Crystals that contain manganese: calculated formation energy, Young's modulus and volume per atom

The formation energy, Young's modulus and volume per atom given below for 9 crystals that contain manganese come from calculations with MACE-MPA-0 in MACE.

```
crystal	formation energy (eV/atom)	Young's modulus (GPa)	volume per atom (Å³)
MnFe4Ni11 (Cm)	-0.0571	242.7	11.296
Mn2Ni3Pt3 (Pmmm)	-0.2938	247.0	13.462
MnCo3 (P4/mmm)	0.0610	128.3	11.507
Mg5MnTe4Se2 (Cm)	-0.8936	35.5	31.727
Mn2In3Rh2Sb (Pm)	-0.1179	81.5	18.446
Mn6PtIr (P-6m2)	-0.1792	219.4	12.123
MnFeW2Si4 (Pmm2)	-0.0956	171.4	13.102
YMn6GeSn5 (P-6m2)	-0.1809	139.8	17.850
Mn2Fe3CoNi4 (P4mm)	-0.0171	192.1	11.468
```

As a rule, though not in every case, the crystals with a larger volume per atom are those with a lower formation energy. MnCo3 and MnFe4Ni11 run against this tendency. Although the volume per atom of MnCo3 is larger, 11.507 Å³ as against 11.296 Å³, its formation energy (0.0610 eV/atom) is higher than that of MnFe4Ni11 (−0.0571 eV/atom).